Here we collect calculated values of the linear thermal expansion coefficient at 300 K and shear modulus for 12 crystals of space group I4/mmm that contain silicon. Every value comes from PBEsol calculations run in Quantum ESPRESSO.

| crystal | linear thermal expansion at 300 K (×10⁻⁶/K) | shear modulus (GPa) |
|---|---|---|
| WSi2 | 6.37 | 200.6 |
| TaSi2 | 7.14 | 148.6 |
| LaIr2Si2 | 7.15 | 107.3 |
| YRu2Si2 | 6.59 | 83.5 |
| LaRu2Si2 | 7.04 | 78.3 |
| ScCu2Si2 | 11.06 | 73.6 |
| SrCu2Si2 | 12.94 | 61.7 |
| ZrPd2Si2 | 9.37 | 60.5 |
| BaZn2Si2 | 14.32 | 52.3 |
| Ni2Si | 8.38 | 50.2 |
| BaMg2Si2 | 14.55 | 40.8 |
| SrCd2Si2 | 17.35 | 28.2 |

For the shear modulus, the extremes are WSi2 (200.6 GPa) and SrCd2Si2 (28.2 GPa), the former being the highest and the latter the lowest. There is a tendency, rather than a strict rule, for a larger linear thermal expansion coefficient at 300 K to accompany a lower shear modulus. One case running against this is SrCu2Si2, whose linear thermal expansion coefficient at 300 K (12.94 ×10⁻⁶/K) exceeds that of Ni2Si (8.38 ×10⁻⁶/K) while its shear modulus (61.7 GPa) is higher than that of Ni2Si (50.2 GPa). TaSi2 also departs from the pattern when set against YRu2Si2: its linear thermal expansion coefficient at 300 K is larger (7.14 ×10⁻⁶/K against 6.59 ×10⁻⁶/K), yet its shear modulus is higher (148.6 GPa against 83.5 GPa).